For 12 crystals of space group P6_3/mcm that contain silicon, the lattice parameter c and volume per atom given here were calculated with PBEsol, using VASP. Unlike the other columns, the mean atomic mass comes from the formula alone and not from the calculations.

| crystal | c (Å) | volume per atom (Å³) | mean atomic mass (u) |
|---|---|---|---|
| Ta5Si3 | 5.22 | 15.755 | 124 |
| Hf3W2Si3 | 5.19 | 16.268 | 123 |
| La5Si3 | 6.71 | 28.508 | 97 |
| Zr5SiSn3 | 5.82 | 20.669 | 93 |
| Zr3W2Si3 | 5.23 | 16.671 | 91 |
| Ti3W2Si3 | 5.10 | 14.917 | 74 |
| Nb5Si3 | 5.22 | 15.912 | 69 |
| Zr5Si3 | 5.51 | 18.791 | 68 |
| Y5Si3 | 6.29 | 23.852 | 66 |
| Fe5Si3 | 4.62 | 10.956 | 45 |
| V5Si3 | 4.78 | 12.873 | 42 |
| Ti5Si3C | 5.10 | 13.487 | 37 |

- Of all entries, Fe5Si3 has the smallest volume per atom at 10.956 Å³, and La5Si3 the largest at 28.508 Å³.
- Crystals with a larger lattice parameter c mostly also have a larger volume per atom.
- Ta5Si3 goes against this trend. Its lattice parameter c is larger than that of Hf3W2Si3, 5.22 Å against 5.19 Å. Yet its volume per atom is smaller, 15.755 Å³ against 16.268 Å³.
- For Ti3W2Si3 14.917 Å³, Zr3W2Si3 16.671 Å³, Hf3W2Si3 16.268 Å³, where a single element moves down its group, the volume per atom goes up at some steps and down at others.